On the volume per atom, density and minimum direct gap of crystals of space group P3m1 that contain sulfur

Calculations with rev-vdW-DF2 in VASP gave the volume per atom, density and minimum direct gap listed here for 13 crystals of space group P3m1 that contain sulfur. The mean atomic mass was not a calculated result but followed from the formula.

```
crystal     volume per atom (Å³)  mean atomic mass (u)  density (g/cm³)  minimum direct gap (eV)
Mo2SeS3                   18.201                 61.18             5.58                      1.3
MgGe2SnS5                 21.027                 49.84             3.94                      0.5
Hf2PtSe4S2                22.734                103.56             7.56                      1.0
TiSn4Se2S8                22.894                 62.48             4.53                      0.2
Hf2SeS3                   23.005                 88.69             6.40                      1.3
TiSn2Se3S3                23.181                 68.71             4.92                      0.3
W2Te3S                    23.326                130.42             9.28                      0.6
Hf5Se7S3                  23.968                102.76             7.12                      1.1
Zr4Se5S3                  24.103                 71.33             4.91                      0.9
ZrSn3Se4S4                24.467                 74.29             5.04                      0.7
Zr3Se5S                   24.676                 77.84             5.24                      0.9
Sn3Se5S                   25.710                 87.01             5.62                      0.7
Ca3SiS                    27.445                 36.08             2.18                      0.8
```

On the whole, the mean atomic mass rose with the density, though not in every case. Mo2SeS3 and Zr4Se5S3 went against this. Mo2SeS3 had the higher density, 5.58 g/cm³ against 4.91 g/cm³, but its mean atomic mass, 61.18 u, was lower than the 71.33 u of Zr4Se5S3.

The atoms of Zr4Se5S3 were heavier, yet it was less dense than Mo2SeS3. The reason was the volume per atom, 24.103 Å³ for Zr4Se5S3 and 18.201 Å³ for Mo2SeS3. The density ranged from 2.18 g/cm³ for Ca3SiS to 9.28 g/cm³ for W2Te3S. Across the table, the 3 crystals that contain hafnium had a mean density of 7.03 g/cm³, and the others one of 5.12 g/cm³. These calculations did not show whether all of these crystals can be made, and some exist only on paper.